The following table holds calculated values of the volume per atom, formation energy and density for 9 crystals of space group I4mm. The calculations were done with PBEsol in CP2K. The mean atomic mass in the table was not calculated but follows from the formula of each crystal.

| crystal | volume per atom (Å³) | formation energy (eV/atom) | mean atomic mass (u) | density (g/cm³) |
|---|---|---|---|---|
| TaSbSe5 | 46.1 | 0.14 | 99.7 | 3.6 |
| NbW2Si3Ge3 | 14.7 | −0.25 | 84.7 | 9.6 |
| CoNiRuSi6 | 13.5 | −0.44 | 43.0 | 5.3 |
| CdHgSn2PbS5 | 23.5 | −0.44 | 91.8 | 6.5 |
| TaVS5 | 31.0 | −0.46 | 56.0 | 3.0 |
| LaRhGe3 | 20.1 | −0.77 | 91.9 | 7.6 |
| TaVO5 | 16.8 | −2.47 | 44.6 | 4.4 |
| KLaTiO4 | 13.5 | −2.98 | 41.4 | 5.1 |
| BaSrTi2O6 | 12.5 | −3.24 | 41.7 | 5.6 |

A tendency can be seen for the volume per atom to be larger where the mean atomic mass is higher. This does not hold for LaRhGe3 and TaVS5. The mean atomic mass of LaRhGe3 is higher (91.9 u against 56.0 u), but its volume per atom is smaller, at 20.1 Å³ against 31.0 Å³. The largest volume per atom in the table is found for TaSbSe5 (46.1 Å³), and the smallest for BaSrTi2O6 (12.5 Å³). A mean volume per atom of 31.3 Å³ is found for the 3 crystals that contain tantalum, compared with 16.3 Å³ for the rest.